## Screening crystals of space group F222 that contain oxygen by net spin moments per atom

Here we give the net spin moments per atom for 10 crystals of space group F222 that contain oxygen. These are calculated values, obtained with r2SCAN in VASP. The crystal structures used here had been relaxed beforehand with PBE+U. Keep in mind that the mean atomic mass is taken from the formula and is not an output of the calculations.

```
crystal       mean atomic mass (u)  net moment per atom (μB)
Li4Sc3Mn3O12                 23.61                       0.5
Mn3Cr3Ag4O12                 42.92                       1.0
RbK2Co2O4                    38.39                       0.0
Li4Mn3Cr3O12                 24.57                       0.9
Li4Cr3Ni3O12                 25.08                       0.5
Na4Mn3Cr3O12                 27.49                       0.9
Mn5CdO8                      36.79                       0.4
Na4Cr3Fe3O12                 27.61                       1.0
Li4V3Mn3O12                  24.43                       0.7
Li4V3Zn3O12                  25.85                       0.0
```

Set against the mean atomic mass, the net spin moment per atom of these crystals shows no evident trend. If we split the table into crystals that contain chromium and those that do not, the 5 in the first group have a mean net spin moment per atom of 0.9 μB and the rest a mean of 0.3 μB.